## Computed electron affinity and minimum direct gap in films that contain sulfur

Each of the 6 films that contain sulfur below was calculated with WC in SIESTA, and the table gives the resulting electron affinity and minimum direct gap. The crystal structures were relaxed beforehand with r2SCAN, a different method from the one used for these values.

| crystal | crystal structure | film | electron affinity (eV) | minimum direct gap (eV) |
|---|---|---|---|---|
| TaAgS3(110) | Cmcm | 9.7 Å | 5.2 | 0.27 |
| Cd6TeS5(100) | C2 | 12.6 Å | 4.2 | 1.38 |
| ZnIn4P4S(11-20) | R3m | 8.2 Å | 3.8 | 1.40 |
| BaS(11-20) | NiAs type | 6.6 Å | 2.0 | 1.43 |
| Mg2SnS3(10-10) | P-3m1 | 6.6 Å | 3.6 | 2.29 |
| MgCd2S3(100) | Pmn2_1 | 4.1 Å | 3.5 | 2.79 |

Crystals with a larger minimum direct gap mostly have a smaller electron affinity, though not in every case. Compare Mg2SnS3(10-10) and BaS(11-20): the minimum direct gap is 2.29 eV for Mg2SnS3(10-10) and 1.43 eV for BaS(11-20), while the electron affinity is 3.6 eV and 2.0 eV. So here the larger minimum direct gap goes with the larger electron affinity. The largest electron affinity in the set belongs to TaAgS3(110) at 5.2 eV, the smallest to BaS(11-20) at 2.0 eV.